The table below lists the mean nearest-neighbour distance and surface energy of 14 films that contain silver, calculated with PET-OMAD-S in UPET.

| crystal | crystal structure | film | mean nearest-neighbour distance (Å) | surface energy (J/m²) |
|---|---|---|---|---|
| AgGaS2(110) | I-42d | 6.0 Å | 2.2795 | 0.4 |
| MgAg3(100) | I4/mmm | 6.1 Å | 2.8373 | 1.1 |
| TiAlAgRu(110) | F-43m | 4.4 Å | 2.4894 | 1.5 |
| YAgTe2(100) | P-42_1m | 17.3 Å | 2.8434 | 0.5 |
| TiAl2Ag(110) | P4/mmm | 4.1 Å | 2.7256 | 1.5 |
| CaAg(100) | Cmcm | 4.0 Å | 2.8842 | 0.7 |
| Zn3CuAg(11-20) | P3m1 | 8.5 Å | 2.4884 | 1.0 |
| LiTa2AgTe6(010) | C2/m | 5.5 Å | 2.7211 | 0.8 |
| Cu2AgCl3(100) | I-4m2 | 5.7 Å | 2.2894 | 0.0 |
| BaAg2SnSe4(010) | I222 | 3.7 Å | 2.5782 | 0.2 |
| AgAu2Sn(11-20) | P-6m2 | 4.2 Å | 2.7016 | 0.8 |
| LiAgCl2(110) | P4/mmm | 13.3 Å | 2.5894 | 0.1 |
| NiAg(10-10) | R-3m | 4.7 Å | 2.4256 | 1.4 |
| AgAu2Pt3(010) | Amm2 | 6.9 Å | 2.6462 | 1.6 |

For the crystals considered here, the surface energy and the mean nearest-neighbour distance vary largely independently of each other.